# A table of maximum shift of a host atom, density of states near the Fermi level and outward shift of the neighbours for point defects in crystals that contain germanium

Below are 12 point defects in crystals that contain germanium. For each one the table gives the maximum shift of a host atom, density of states near the Fermi level and outward shift of the neighbours, as calculated with PBEsol in the unnamed plane-wave code.

| crystal | crystal structure | defect | max. shift of a host atom (Å) | DOS within 0.4 eV of the Fermi level (states/eV per atom) | mean outward shift of neighbours (Å) |
|---|---|---|---|---|---|
| PdPt7Si7Ge | Pm | Pt vacancy (site 1 of 7), cell of 31 atoms | 0.36 | 0.261 | -0.11 |
| Ti8Si7Ge | C2/m | Si vacancy (site 1 of 5), cell of 31 atoms | 0.06 | 0.678 | -0.01 |
| NbWSi3Ge | Pm | Ge-on-Si antisite (next to 4 Ge, 3 Nb, 1 Si and 2 W), cell of 24 atoms | 0.03 | 0.267 | 0.02 |
| Li4MgHg2Ge | R3m | Li vacancy (next to 3 Ge, 4 Hg, 4 Li and 3 Mg), cell of 31 atoms | 0.30 | 0.267 | -0.05 |
| ZnNi2Ge | Heusler | Ni vacancy, cell of 31 atoms | 0.14 | 0.511 | -0.08 |
| ScZrGa2Ge2 | Amm2 | Sc vacancy, cell of 35 atoms | 0.15 | 0.434 | -0.09 |
| TiGe2 | Fddd | Ti vacancy, cell of 35 atoms | 0.12 | 0.449 | -0.04 |
| SiGe3Sn4 | Pm | Sn vacancy (site 1 of 4), cell of 31 atoms | 0.58 | 0.287 | -0.51 |
| BaSrRh4Ge4 | C2/m | Ge vacancy (site 1 of 2), cell of 29 atoms | 0.13 | 0.375 | 0.02 |
| Ti2SiGe | P2/m | Si-on-Ti antisite, +1.5% biaxial strain in the (001) plane, cell of 24 atoms | 0.34 | 0.610 | 0.01 |
| Ge9Sn | R3m | Sn-on-Ge antisite (site 3 of 9), cell of 30 atoms | 0.13 | 0.061 | 0.13 |
| PdPtGe | Pm | Pt-on-Pd antisite (site 1 of 3), cell of 27 atoms | 0.08 | 0.226 | -0.01 |

The highest density of states near the Fermi level in the table belongs to the Si vacancy in Ti8Si7Ge (0.678 states/eV per atom). The lowest density of states near the Fermi level belongs to the Sn-on-Ge antisite in Ge9Sn (0.061 states/eV per atom). For these crystals, outward shift of the neighbours and density of states near the Fermi level do not follow each other in any clear way. Of the crystals listed, 3 contain titanium. Their mean density of states near the Fermi level is 0.579 states/eV per atom, while the others have a mean of 0.299 states/eV per atom.